# Crystals of space group P-43m that contain tin: computed volume per atom and density

Using the unnamed code at the PBE level, we obtain the volume per atom and density of 7 crystals of space group P-43m that contain tin, listed in the table.

<table>
<tr><th>crystal</th><th>volume per atom (Å³)</th><th>density (g/cm³)</th></tr>
<tr><td>Sn4H</td><td>23.78</td><td>6.646</td></tr>
<tr><td>Ge7Sn</td><td>25.42</td><td>5.120</td></tr>
<tr><td>Y4Sn3N4</td><td>25.84</td><td>4.486</td></tr>
<tr><td>SnSe4</td><td>26.83</td><td>5.379</td></tr>
<tr><td>Si3Sn4</td><td>30.02</td><td>4.418</td></tr>
<tr><td>Cd4Sn</td><td>30.04</td><td>6.283</td></tr>
<tr><td>SiSn7</td><td>34.41</td><td>5.181</td></tr>
</table>

In this table the volume per atom and the density show no clear relation. A crystal's density is its mean atomic mass divided by its volume per atom. For masses in u and volumes in Å³, the factor 1.6605 yields g/cm³. Sn4H has the highest density in the table (6.646 g/cm³), and Si3Sn4 has the lowest density (4.418 g/cm³). The volume per atom barely separates Si3Sn4 (30.02 Å³) from Cd4Sn (30.04 Å³), while the density does: 4.418 g/cm³ against 6.283 g/cm³.